Here we compare 11 films with (001) faces in terms of their work function and mean nearest-neighbour distance. The values were computed with PBEsol, using the unnamed plane-wave code.

<table>
<tr><th>crystal</th><th>crystal structure</th><th>film</th><th>work function (eV)</th><th>mean nearest-neighbour distance (Å)</th></tr>
<tr><td>ThN(001)</td><td>rock salt</td><td>10.2 Å</td><td>2.18</td><td>2.4206</td></tr>
<tr><td>LuS(001)</td><td>rock salt</td><td>15.9 Å</td><td>2.56</td><td>2.5892</td></tr>
<tr><td>Fe(001)</td><td>bcc</td><td>12.7 Å</td><td>4.04</td><td>2.4038</td></tr>
<tr><td>Ti3V2Si10(001)</td><td>–</td><td>11 Å, V at the surface</td><td>4.14</td><td>2.4628</td></tr>
<tr><td>Ta2NbC3(001)</td><td>Immm</td><td>14.1 Å</td><td>4.22</td><td>2.1749</td></tr>
<tr><td>Ag(001)</td><td>fcc</td><td>12.2 Å</td><td>4.35</td><td>2.8459</td></tr>
<tr><td>AuSn4(001)</td><td>Ccce</td><td>9.8 Å</td><td>4.40</td><td>2.7748</td></tr>
<tr><td>Al2CoNi(001)</td><td>P2_1</td><td>9.1 Å</td><td>4.48</td><td>2.3604</td></tr>
<tr><td>AlAu2(001)</td><td>I4/mmm</td><td>4.4 Å</td><td>4.84</td><td>2.7356</td></tr>
<tr><td>NbPSe(001)</td><td>Immm</td><td>6.2 Å</td><td>4.93</td><td>2.4861</td></tr>
<tr><td>MgCu4P2(001)</td><td>P4_2/mnm</td><td>5.6 Å</td><td>4.99</td><td>2.2901</td></tr>
</table>

- In this set, no crystal exceeds MgCu4P2(001) in work function (4.99 eV), and none falls below ThN(001) (2.18 eV).
- Knowing the mean nearest-neighbour distance of a crystal here tells us little about its work function, since the two do not appear to be related in any clear way.
- With a mean nearest-neighbour distance of 2.4206 Å for ThN(001) and 2.4038 Å for Fe(001), the two crystals are close in this respect, but their work function values of 2.18 eV and 4.04 eV are clearly apart.